For 9 crystals of space group I4/mmm that contain carbon, we calculated the density of states near the Fermi level, lattice parameter a and formation energy with optB86b-vdW, using VASP. The results are collected in the table below.

\begin{tabular}{lrrr}
\hline
crystal & DOS within 0.2 eV of the Fermi level (states/eV per atom) & a (Å) & formation energy (eV/atom) \\
\hline
Ti2VCN2 & 0.415 & 2.96 & -1.484 \\
HfTi2CN2 & 0.381 & 3.12 & -1.611 \\
Ti2NbCN2 & 0.358 & 3.06 & -1.492 \\
Hf2WC3 & 0.355 & 3.21 & -0.669 \\
Ti3C2N & 0.272 & 3.03 & -1.330 \\
Zr3C2N & 0.229 & 3.29 & -1.361 \\
Hf3C2N & 0.196 & 3.25 & -1.431 \\
Hf2TiC3 & 0.139 & 3.22 & -0.990 \\
ZrHf2C3 & 0.137 & 3.29 & -1.046 \\
\hline
\end{tabular}

- As a rule, though not without exceptions, the crystals with the higher densities of states near the Fermi level show the smaller lattice parameters a.
- An example that departs from the trend is HfTi2CN2. Its density of states near the Fermi level of 0.381 states/eV per atom lies above the 0.272 states/eV per atom of Ti3C2N, yet its lattice parameter a is larger: 3.12 Å against 3.03 Å.
- Along Ti3C2N 3.03 Å, Zr3C2N 3.29 Å, Hf3C2N 3.25 Å, where a single element moves down its group, the lattice parameter a neither rises nor falls consistently.